Calculated formation energy and density of crystals of three elements

For 10 crystals of three elements, the formation energy and density were calculated in VASP 6.6.1 with r2SCAN. The results are tabulated here. Mean atomic mass: from the formula, not computed.

| crystal | structure | formation energy (eV/atom) | density (g/cm³) | mean atomic mass (u) |
|---|---|---|---|---|
| Ca3CdF8 | Pm-3m | -3.82 | 3.97 | 32 |
| LaYO3 | Cm | -3.80 | 6.02 | 55 |
| Mg2ZnO3 | C2/m | -2.55 | 4.76 | 27 |
| Os2Sb2O7 | Fd-3m | -1.09 | 9.29 | 67 |
| Ta4AlC3 | P6_3/mmc | -0.68 | 12.76 | 98 |
| TiW3Si5 | Cm | -0.26 | 9.77 | 82 |
| Nb2W3Mo3 | R-3m | -0.07 | 13.09 | 128 |
| Co2Ru3Mo3 | R32 | 0.15 | 10.82 | 89 |
| SiGeSn2 | P3m1 | 0.21 | 5.02 | 85 |
| InBN2 | P-6m2 | 0.96 | 5.46 | 38 |

For Nb2W3Mo3 the density is 13.09 g/cm³, the highest density listed. For Ca3CdF8 it is 3.97 g/cm³, the lowest density listed. In most cases, the mean atomic mass is higher where the density is higher. LaYO3 runs against this: its density is higher than that of SiGeSn2 (6.02 g/cm³ against 5.02 g/cm³), yet its mean atomic mass is lower (55 u against 85 u). Volume per atom 28.0 Å³ for SiGeSn2, 15.2 Å³ for LaYO3. This difference accounts for the lower density of SiGeSn2, whose atoms are heavier.